**Films with (110) faces: band gap and ionisation energy**

For 6 films with (110) faces, the band gap and ionisation energy were computed at the optB88-vdW level with SIESTA. The results are collected in the table. Structural relaxation was carried out in advance with r2SCAN.

| crystal | crystal structure | film | band gap (eV) | ionisation energy (eV) |
|---|---|---|---|---|
| Al4CO4(110) | Cmc2_1 | 9.6 Å | 0.17 | 4.32 |
| InSb(110) | zinc blende | 13.8 Å | 0.46 | 4.53 |
| SiGe(110) | zinc blende | 11.8 Å, H-capped | 1.12 | 4.61 |
| Ba2MgSO6(110) | Fm-3m | 11.0 Å | 1.24 | 4.77 |
| ZnSnSb2(110) | I-42d | 4.4 Å | 0.56 | 4.85 |
| Rb2SiF6(110) | Fm-3m | 6.1 Å | 7.01 | 8.06 |

Of all entries, the ionisation energy is highest for Rb2SiF6(110) (8.06 eV) and lowest for Al4CO4(110) (4.32 eV). Crystals with a larger band gap tend to have a higher ionisation energy as well. Against this trend, the ionisation energy of SiGe(110) (4.61 eV) is lower than that of ZnSnSb2(110) (4.85 eV), even though the band gap of SiGe(110) (1.12 eV) is larger than that of ZnSnSb2(110) (0.56 eV).